### Mean nearest-neighbour distance and band gap of crystals that contain scandium

Here you will find calculated values of the mean nearest-neighbour distance and band gap for 8 crystals that contain scandium. The calculations were done with LDA in CP2K. The mean atomic mass in the table is not a result of the calculations. It follows directly from the chemical formula.

```json
[
  {"crystal": "Sc3TlB (Pm-3m)", "mean atomic mass (u)": 70, "mean nearest-neighbour distance (Å)": 2.480, "band gap (eV)": 0.000},
  {"crystal": "Y2ScAg3O6 (C2/m)", "mean atomic mass (u)": 54, "mean nearest-neighbour distance (Å)": 2.070, "band gap (eV)": 2.410},
  {"crystal": "Rb2ScTlCl6 (Fm-3m)", "mean atomic mass (u)": 63, "mean nearest-neighbour distance (Å)": 2.750, "band gap (eV)": 2.953},
  {"crystal": "Na3ScIn2S6 (C2/m)", "mean atomic mass (u)": 45, "mean nearest-neighbour distance (Å)": 2.642, "band gap (eV)": 1.686},
  {"crystal": "Sc2Al2GaP5 (Imm2)", "mean atomic mass (u)": 37, "mean nearest-neighbour distance (Å)": 2.383, "band gap (eV)": 1.043},
  {"crystal": "ScAlN2 (I4_1/amd)", "mean atomic mass (u)": 25, "mean nearest-neighbour distance (Å)": 2.018, "band gap (eV)": 0.769},
  {"crystal": "ScB5N6 (P-62m)", "mean atomic mass (u)": 15, "mean nearest-neighbour distance (Å)": 1.498, "band gap (eV)": 2.280},
  {"crystal": "YScIn2N4 (P3m1)", "mean atomic mass (u)": 52, "mean nearest-neighbour distance (Å)": 2.123, "band gap (eV)": 0.827}
]
```

As a general tendency, the mean atomic mass is higher where the mean nearest-neighbour distance is larger. Compare Na3ScIn2S6 with Y2ScAg3O6. Although Na3ScIn2S6 has the larger mean nearest-neighbour distance (2.642 Å, against 2.070 Å for Y2ScAg3O6), its mean atomic mass of 45 u is lower than the 54 u of Y2ScAg3O6. Of all crystals in the table, Rb2ScTlCl6 has the largest mean nearest-neighbour distance (2.750 Å) and ScB5N6 the smallest (1.498 Å).